Density, formation energy and volume per atom computed for crystals of space group P4/nmm that contain nitrogen

For 14 crystals of space group P4/nmm that contain nitrogen we compute the density, formation energy and volume per atom with SevenNet-0, using SevenNet 0.13.0, and collect the results in the table below. We derive the mean atomic mass from the formula alone, not from the calculations.

```
crystal	mean atomic mass (u)	density (g/cm³)	formation energy (eV/atom)	volume per atom (Å³)
TaMoN	96.97	12.8	-0.84	12.56
TaNbN	95.95	11.9	-0.74	13.40
ZrHfN2	74.43	10.3	-1.75	12.00
ZrMoN2	53.80	8.0	-0.94	11.19
La2BiN	125.20	7.4	-1.29	28.09
ZrNbN2	53.04	7.4	-1.35	11.96
Zr2CN	52.12	6.8	-1.32	12.71
ScInN2	46.95	6.4	-0.83	12.22
La2AsN	91.69	6.1	-1.43	24.85
BaZnNF	58.93	5.8	-1.50	16.79
La2PN	80.70	5.6	-1.39	23.81
YScN2	40.47	5.1	-1.80	13.27
Sc4AlGaN6	30.05	4.6	-1.48	10.74
ScAlN2	24.99	4.1	-1.52	10.12
```

As a rule, though not without exception, the crystals with the larger volume per atom also show the higher mean atomic mass. Compare BaZnNF with TaMoN. The volume per atom of BaZnNF is larger (16.79 Å³ against 12.56 Å³), while its mean atomic mass is lower (58.93 u against 96.97 u). The mean volume per atom is 25.58 Å³ among the 3 crystals that contain lanthanum and 12.45 Å³ among the others.